## Crystals that contain selenium: densities of states near the Fermi level

This table lists the densities of states near the Fermi level of 13 crystals that contain selenium. The values were calculated with vdW-DF-cx in SIESTA. Before these calculations, all structures were relaxed with PBE+D3(BJ). The mean atomic mass follows from the formula alone. No calculation was needed for it.

```
crystal            mean atomic mass (u)  DOS within 0.2 eV of the Fermi level (states/eV per atom)
Ta2PdSe6 (C2/m)                     105                                                      0.145
CaSe3N (R-3)                         58                                                      0.157
HfTeSe (P3m1)                       128                                                      0.200
ZrSnSe4 (P2/m)                       88                                                      0.238
Ga2TeSe2 (R3m)                       85                                                      0.280
VPtSe4 (C2/m)                        94                                                      0.411
TaWSe3S (P3m1)                      106                                                      0.437
ReMoSe2S2 (R3m)                      84                                                      0.494
VPtTe2Se2 (Cm)                      110                                                      0.499
ReMoSe4 (P-6m2)                     100                                                      0.563
NbMoTe2Se2 (P3m1)                   100                                                      0.576
NbVSe4 (P-6m2)                       77                                                      0.603
NbReTe2Se2 (P3m1)                   115                                                      0.804
```

There is no obvious pattern linking the mean atomic mass to the density of states near the Fermi level in these data. Ta2PdSe6 and TaWSe3S have nearly the same mean atomic mass, 105 u and 106 u. Their density of states near the Fermi level, however, is clearly different: 0.145 states/eV per atom against 0.437 states/eV per atom. The table spans values of the density of states near the Fermi level from 0.145 states/eV per atom to 0.804 states/eV per atom. The top value is found for NbReTe2Se2. The bottom value is found for Ta2PdSe6.